# Calculated mean nearest-neighbour distance and surface energy of films that contain aluminium

For 13 films that contain aluminium, the mean nearest-neighbour distance and surface energy listed here were calculated with PET-OMat-S, using UPET.

```
crystal             crystal structure    film  mean nearest-neighbour distance (Å)  surface energy (J/m²)
AlMoB(001)                       Cmcm   9.3 Å                                 2.14                    2.7
TiNb3Al2Ru6(10-10)              P-3m1   7.5 Å                                 2.57                    2.5
MgAl2N2(11-20)                   R-3m   7.6 Å                                 1.93                    1.8
TiTaAl4(010)                     Amm2   5.8 Å                                 2.77                    1.8
ScAlN2(010)                        Cm  10.2 Å                                 1.91                    1.6
Al6CoNiCu2(11-20)                P3m1   8.1 Å                                 2.41                    1.5
AlCu4(0001)                      R-3m  10.4 Å                                 2.55                    1.4
TiAl3(111)                 Cu3Au type   4.6 Å                                 2.74                    1.2
Al6Ni(11-20)                     R-3m   5.6 Å                                 2.61                    1.1
AlF3(10-10)                      R-3c   5.7 Å                                 1.71                    0.8
Al5As3P2(100)                   I-4m2   7.9 Å                                 2.40                    0.8
AlGaInP3(010)                      Cm   5.9 Å                                 2.39                    0.8
InAlSb2(010)                       Cm   8.6 Å                                 2.86                    0.3
```

No clear connection between the surface energy and the mean nearest-neighbour distance appears in these data. With 2.86 Å, InAlSb2(010) has the largest mean nearest-neighbour distance in the table, and AlF3(10-10) has the smallest, at 1.71 Å.